Listed below are band gap and effective electron mass for 10 crystals that contain hydrogen. None of the values is measured, since all come from PBE calculations in FLEUR MaX-R8.1. Before these calculations, all structures had been relaxed with PBEsol.

```json
[
  {"crystal": "CsCaH3 (cubic perovskite)", "band gap (eV)": 3.09, "electron mass (mₑ)": 0.45},
  {"crystal": "Mg4H7F (Amm2)", "band gap (eV)": 3.99, "electron mass (mₑ)": 0.47},
  {"crystal": "RbH (rock salt)", "band gap (eV)": 2.89, "electron mass (mₑ)": 0.47},
  {"crystal": "NaH (rock salt)", "band gap (eV)": 3.80, "electron mass (mₑ)": 0.47},
  {"crystal": "K2Na2H3Cl (I4/mmm)", "band gap (eV)": 2.66, "electron mass (mₑ)": 0.57},
  {"crystal": "Na3LiH4 (Pm-3m)", "band gap (eV)": 3.57, "electron mass (mₑ)": 0.64},
  {"crystal": "K2MgH2F2 (I4/mmm)", "band gap (eV)": 4.75, "electron mass (mₑ)": 0.70},
  {"crystal": "BaCaFeH6 (F-43m)", "band gap (eV)": 1.25, "electron mass (mₑ)": 1.38},
  {"crystal": "BaHF (half-Heusler)", "band gap (eV)": 3.81, "electron mass (mₑ)": 1.59},
  {"crystal": "CsRbMnH6 (F-43m)", "band gap (eV)": 2.57, "electron mass (mₑ)": 3.01}
]
```

CsRbMnH6 shows the largest effective electron mass in the table, with 3.01 mₑ. CsCaH3 lies at the other end, with 0.45 mₑ. Within this table, the band gap and the effective electron mass show no evident correlation. A similar band gap does not imply a similar effective electron mass. NaH and BaHF have band gaps of 3.80 eV and 3.81 eV but effective electron masses of 0.47 mₑ and 1.59 mₑ. Such results say nothing about whether each crystal can actually be made. Some of the crystals have so far been described only on paper.